## Maximum atomic spin moment, mean nearest-neighbour distance and work function in films with (110) faces

Here we look at 6 films with (110) faces. The table shows their maximum atomic spin moment, mean nearest-neighbour distance and work function. We calculated these values with LDA, using VASP 6.6.1.

| crystal | crystal structure | film | max. spin moment of an atom (μB) | mean nearest-neighbour distance (Å) | work function (eV) |
|---|---|---|---|---|---|
| Cr3Te(110) | Fm-3m | 4.2 Å | 0.000 | 2.2018 | 4.39 |
| FeCo(110) | CsCl type | 11.7 Å | 2.695 | 2.3621 | 5.23 |
| MnRh(110) | CsCl type | 4.2 Å | 3.308 | 2.4958 | 5.01 |
| CoCuAg(110) | I4mm | 9.2 Å | 1.658 | 2.4355 | 4.90 |
| Cd3NiO4(110) | – | 14 Å, Ni at the surface | 0.380 | 2.0361 | 5.42 |
| MnCo2Si(110) | Heusler | 3.9 Å | 3.010 | 2.3253 | 4.98 |

Which crystal has the largest maximum atomic spin moment? The answer is MnRh(110), with 3.308 μB. The smallest maximum atomic spin moment is found for Cr3Te(110), with 0.000 μB. The maximum atomic spin moment and the mean nearest-neighbour distance tend to move together. Where the maximum atomic spin moment is larger, the mean nearest-neighbour distance is usually larger too. A few crystals may not follow this. Take MnCo2Si(110) and CoCuAg(110) as a counterexample. Their maximum atomic spin moment values are 3.010 μB and 1.658 μB. Their mean nearest-neighbour distance values are 2.3253 Å and 2.4355 Å. So MnCo2Si(110) has the larger maximum atomic spin moment, but its mean nearest-neighbour distance is smaller. The table contains 3 crystals that contain cobalt. For these, the mean maximum atomic spin moment comes to 2.454 μB. For all others it comes to 1.229 μB.